The table lists the Fermi velocity and density of states near the Fermi level of 6 crystals that contain cobalt, calculated with PBEsol in SIESTA. The crystal structures were relaxed beforehand with a different method, LDA. The mean atomic mass is not a calculated result. It follows from the chemical formula.

```
crystal	structure	mean Fermi velocity (×10⁵ m/s)	DOS within 0.2 eV of the Fermi level (states/eV per atom)	mean atomic mass (u)
CoGe	NiAs type	5.10	0.54	65.8
MnCoAgSn	F-43m	3.67	0.81	85.1
CoPt	R-3m	4.04	1.01	127.0
AlCo2Mo	Heusler	2.23	1.05	60.2
CoAg	WC type	2.90	1.17	83.4
CoRh	Cmmm	3.08	1.65	80.9
```

The Fermi velocity is highest for CoGe, at 5.10 ×10⁵ m/s, and lowest for AlCo2Mo, at 2.23 ×10⁵ m/s. The Fermi velocity and the density of states near the Fermi level tend to move in opposite directions. Where the Fermi velocity is higher, the density of states near the Fermi level is mostly lower. CoRh departs from the tendency relative to AlCo2Mo: a higher Fermi velocity (3.08 ×10⁵ m/s against 2.23 ×10⁵ m/s) with a higher density of states near the Fermi level (1.65 states/eV per atom against 1.05 states/eV per atom).